**Maximum atomic spin moment, density of states near the Fermi level and degree of spin polarisation near the Fermi level for a set of crystals that contain ruthenium**

Listed below are 8 crystals that contain ruthenium with their maximum atomic spin moment, density of states near the Fermi level and degree of spin polarisation near the Fermi level. The values were calculated in Quantum ESPRESSO at the AM05 level. All crystals were taken in structures that had already been relaxed with PBEsol. The mean atomic mass in the table was not a result of the calculations but followed from the formula.

```
crystal           structure  max. spin moment of an atom (μB)  mean atomic mass (u)  DOS within 0.2 eV of the Fermi level (states/eV per atom)  degree of spin polarisation (%)
SrCaRu2O6              Imm2                               0.7                  42.6                                                       0.74                             5.28
SrRuO3     cubic perovskite                               0.6                  47.3                                                       0.69                            11.29
Cu2AgRu               I-4m2                               0.3                  84.0                                                       1.18                            14.84
CoNiRu2                P2/m                               1.8                  79.9                                                       1.61                            20.36
GaFe2Ru             Heusler                               2.3                  70.6                                                       1.06                            36.60
FeRuBi2O6                R3                               3.4                  67.1                                                       0.58                            39.18
Fe2RuPb             Heusler                               2.4                 105.0                                                       1.17                            52.53
Fe2RuBiO6                R3                               3.4                  51.8                                                       0.52                            82.53
```

The calculated density of states near the Fermi level was highest for CoNiRu2 (1.61 states/eV per atom) and lowest for Fe2RuBiO6 (0.52 states/eV per atom). In most cases, a higher density of states near the Fermi level went with a higher mean atomic mass. The tendency did not hold for SrCaRu2O6 and FeRuBi2O6. SrCaRu2O6 had a density of states near the Fermi level of 0.74 states/eV per atom and a mean atomic mass of 42.6 u, while FeRuBi2O6 had 0.58 states/eV per atom and 67.1 u, so the higher density of states near the Fermi level came with the lower mean atomic mass.